### Calculated density of states near the Fermi level and density for crystals of three elements

For 11 crystals of three elements, density of states near the Fermi level and density were computed using revPBE in GPAW 26.7.0, and the results are collected below. No calculation lies behind the mean atomic mass. It is fixed by the composition in the formula.

```
crystal                    mean atomic mass (u)  DOS within 0.2 eV of the Fermi level (states/eV per atom)  density (g/cm³)
PdPtTe2 (P-3m1)                             139                                                      0.535             10.3
LaAl3Ni (I4mm)                               56                                                      0.557              4.7
Al6CuIr (P-6m2)                              52                                                      0.340              5.5
BaRuO3 (cubic perovskite)                    57                                                      0.467              7.0
AlFe2Mo (Heusler)                            59                                                      0.918              7.7
VWC2 (Pmm2)                                  65                                                      0.766             10.7
HfWSi (I4mm)                                130                                                      0.441             12.6
MgTl2C2 (P-3m1)                              91                                                      0.343              8.4
CoNi2Si6 (I4/mmm)                            38                                                      0.168              4.8
HfTiSi4 (Amm2)                               56                                                      0.243              6.0
Sc2PCl3 (P4/mmm)                             38                                                      0.331              2.7
```

Broadly, where the mean atomic mass is higher, the density is higher too. LaAl3Ni and Al6CuIr go against this: LaAl3Ni has the higher mean atomic mass (56 u against 52 u), yet its density is lower, 4.7 g/cm³ against 5.5 g/cm³. More room per atom (19.8 Å³ against 15.9 Å³) makes LaAl3Ni less dense than Al6CuIr, even though its atoms are heavier. That follows from density being mean atomic mass divided by volume per atom. Between Sc2PCl3 (2.7 g/cm³) and HfWSi (12.6 g/cm³) lies the whole spread of density in this table.